The table lists the band gap and formation energy of 12 crystals of space group I4mm, calculated with r2SCAN+rVV10 in VASP 6.6.1.

```
crystal	band gap (eV)	formation energy (eV/atom)
SrLaAlO4	3.485	-3.57
CaLaAlO4	3.408	-3.60
WSnO5	2.568	-1.86
HfWO5	1.946	-2.78
ZrWO5	1.819	-2.73
Mg5CdPb6O12	1.565	-1.75
CdGePb2O4	0.705	-1.11
MgCdPb2O4	0.562	-1.45
GeSnO2	0.556	-1.30
ZnCdPb2O4	0.472	-1.13
CdCuPb2O4	0.000	-0.98
ZrTiAl6	0.000	-0.48
```

Of all entries, the formation energy is highest for ZrTiAl6, at -0.48 eV/atom, and lowest for CaLaAlO4, at -3.60 eV/atom. Crystals with a larger band gap tend to have a lower formation energy. The tendency does not hold for CdGePb2O4 and GeSnO2. Although CdGePb2O4 has a larger band gap (0.705 eV, against 0.556 eV for GeSnO2), its formation energy of -1.11 eV/atom is higher than the -1.30 eV/atom of GeSnO2. Separating the table into the 5 crystals that contain lead and the rest gives mean values of formation energy of -1.28 eV/atom and -2.33 eV/atom, respectively.